For 6 lithium-doped crystals, the substitution energy and distance to the site's neighbours were calculated with LDA using the unnamed code, and the results are given in the following table.

<table>
<tr><th>crystal</th><th>crystal structure</th><th>defect</th><th>substitution energy (eV)</th><th>mean distance to neighbours (Å)</th></tr>
<tr><td>Al6CuIrMo</td><td>I4mm</td><td>Li-doped, cell of 36 atoms</td><td>1.15</td><td>2.583</td></tr>
<tr><td>AuSb2</td><td>Pa-3</td><td>Li-doped, cell of 24 atoms</td><td>−0.04</td><td>2.686</td></tr>
<tr><td>CuC2S2N2</td><td>–</td><td>Li-doped, sheet, cell of 35 atoms</td><td>−1.63</td><td>1.935</td></tr>
<tr><td>MgSc4Al2Cd</td><td>R-3m</td><td>Li-doped, cell of 32 atoms</td><td>0.21</td><td>2.887</td></tr>
<tr><td>In2Au</td><td>antifluorite</td><td>Li-doped, cell of 24 atoms</td><td>0.57</td><td>2.732</td></tr>
<tr><td>Al2CoCu</td><td>Cmmm</td><td>Li-doped, cell of 36 atoms</td><td>0.84</td><td>2.430</td></tr>
</table>

Knowing the substitution energy of a crystal in this table gave little indication of its distance to the site's neighbours. The largest distance to the site's neighbours in the table was that of Li-doped MgSc4Al2Cd (2.887 Å), and the smallest was that of Li-doped CuC2S2N2 (1.935 Å).

Defect energies were computed for neutral defects, with atoms exchanged against the pure elements.